Results for crystals that contain lanthanum: density of states near the Fermi level and maximum atomic spin moment

Using GPAW with RPBE, we computed density of states near the Fermi level and maximum atomic spin moment for 7 crystals that contain lanthanum. The values follow. Structures were relaxed beforehand with PBE.

| crystal | structure | DOS within 0.2 eV of the Fermi level (states/eV per atom) | max. spin moment of an atom (μB) |
|---|---|---|---|
| La2AlFeO6 | P4/mmm | 0.358 | 3.079 |
| LaFe3Sn2 | P6/mmm | 0.921 | 2.351 |
| LaMnSi2 | Cmcm | 0.381 | 1.932 |
| LaTiO3 | P3m1 | 0.456 | 0.787 |
| La2CoNiS6 | R-3 | 0.525 | 0.496 |
| LaRu3Pb2 | P6/mmm | 1.169 | 0.417 |
| LaOs3Pb2 | P6/mmm | 1.240 | 0.198 |

Where the density of states near the Fermi level is higher, the maximum atomic spin moment is usually smaller. This does not hold for LaFe3Sn2 and LaTiO3. Although LaFe3Sn2 has the higher density of states near the Fermi level (0.921 states/eV per atom against 0.456 states/eV per atom), its maximum atomic spin moment of 2.351 μB is larger than the 0.787 μB of LaTiO3. Of all entries, La2AlFeO6 has the largest maximum atomic spin moment, at 3.079 μB, and LaOs3Pb2 the smallest, at 0.198 μB.